**Calculated Fermi velocities for crystals that contain aluminium**

The following 6 crystals that contain aluminium were calculated with LDA+SOC. The program was GPAW. The table shows their Fermi velocities. The geometries were not relaxed with the same method. They had been relaxed with PBE in advance. The mean atomic mass in the table was not computed. It is fixed by the chemical formula.

| crystal | structure | mean atomic mass (u) | mean Fermi velocity (×10⁵ m/s) |
|---|---|---|---|
| AlAgTe2 | R-3m | 98 | 4.66 |
| ScZnAlPd | F-43m | 61 | 5.29 |
| YZnAlPd | F-43m | 72 | 5.90 |
| LuZnAlPd | F-43m | 93 | 6.20 |
| AlAuTe2 | R-3m | 120 | 6.68 |
| GaAlSb2 | C2/m | 85 | 9.45 |

The Fermi velocity reaches its maximum for GaAlSb2 and its minimum for AlAgTe2. The two values are 9.45 ×10⁵ m/s and 4.66 ×10⁵ m/s. For these crystals, the Fermi velocity and the mean atomic mass appear to be unrelated.